**Bulk modulus and longitudinal speed of sound: values for crystals that contain strontium**

The following entries cover 15 crystals that contain strontium. Their bulk modulus and longitudinal speed of sound are calculated values, obtained with PBEsol in VASP 6.6.1. It should be borne in mind that calculations of this sort cannot establish whether all of these crystals can be made. Some exist only on paper.

```
crystal,structure,bulk modulus (GPa),longitudinal speed of sound (km/s)
Sr2ZrHfO6,P4/mmm,170.5,6.9
Sr2TiTaNi2As4,C222,77.0,4.1
K2SrC2O6,R-3m,46.7,5.0
SrMo2PbO8,I-4,73.3,4.4
Sr3CaS4,Pm-3m,55.1,5.4
Sr2PtSeO6,C2/m,64.4,4.2
SrPdO2,P4/mmm,122.4,5.5
Sr3PbO,Pm-3m,46.4,4.0
BaSrLi2P2,Imm2,44.9,5.0
SrTl,CsCl type,29.9,2.7
CsSrBrCl2,P4mm,19.0,3.0
SrI2,fluorite,24.8,2.8
SrCaTe2,P4/mmm,37.9,3.8
Sr3PbTe4,Pm-3m,37.2,3.4
SrCa3Se4,Pm-3m,50.1,4.8
```

No crystal in the table exceeds the longitudinal speed of sound of Sr2ZrHfO6, which is 6.9 km/s, and none falls below that of SrTl, which is 2.7 km/s. On the whole, the bulk modulus is higher where the longitudinal speed of sound is higher. The tendency does not hold for K2SrC2O6 and Sr2TiTaNi2As4. With a longitudinal speed of sound of 5.0 km/s, K2SrC2O6 exceeds Sr2TiTaNi2As4 (4.1 km/s), while its bulk modulus of 46.7 GPa is lower than the 77.0 GPa of Sr2TiTaNi2As4. Close agreement in longitudinal speed of sound between Sr3CaS4 and SrPdO2 (5.4 km/s against 5.5 km/s) is not matched in bulk modulus, where the values are 55.1 GPa and 122.4 GPa. Splitting the table gives a mean longitudinal speed of sound of 5.0 km/s for the 6 crystals that contain oxygen and of 3.9 km/s for all others.